# Table of c-axis Drude plasma energy, minimum optical phonon frequency and basal-plane product of resistivity and mean free path for crystals that contain silver

Listed are 8 crystals that contain silver with their c-axis Drude plasma energy, minimum optical phonon frequency and basal-plane product of resistivity and mean free path, all calculated with PBE as implemented in VASP.

| crystal | c-axis Drude plasma energy (eV) | min. optical phonon at Γ (cm⁻¹) | basal-plane product of resistivity and mean free path (×10⁻¹⁶ Ω m²) |
|---|---|---|---|
| AlAg (R-3m) | 7.151 | 122.4 | 10.19 |
| Ag2AuSn (P3m1) | 7.194 | 31.8 | 8.54 |
| AgW4 (I4/mmm) | 4.202 | 89.9 | 12.28 |
| CuAgSn2 (P-3m1) | 6.149 | 88.0 | 9.15 |
| NiCu2Ag (P4/mmm) | 5.929 | 117.8 | 9.66 |
| AgAu (P4/mmm) | 8.134 | 89.5 | 8.84 |
| NiAg3 (I4/mmm) | 5.534 | 108.4 | 11.27 |
| Ga3Ag2 (P-3m1) | 8.161 | 42.9 | 9.60 |

The basal-plane products of resistivity and mean free path span 8.54 ×10⁻¹⁶ Ω m² (Ag2AuSn) to 12.28 ×10⁻¹⁶ Ω m² (AgW4). Where the c-axis Drude plasma energy is higher, the basal-plane product of resistivity and mean free path is mostly smaller. Compare Ga3Ag2 with Ag2AuSn: the c-axis Drude plasma energy is 8.161 eV against 7.194 eV, while the basal-plane product of resistivity and mean free path is 9.60 ×10⁻¹⁶ Ω m² against 8.54 ×10⁻¹⁶ Ω m², so the basal-plane product of resistivity and mean free path of Ga3Ag2 is larger despite its higher c-axis Drude plasma energy.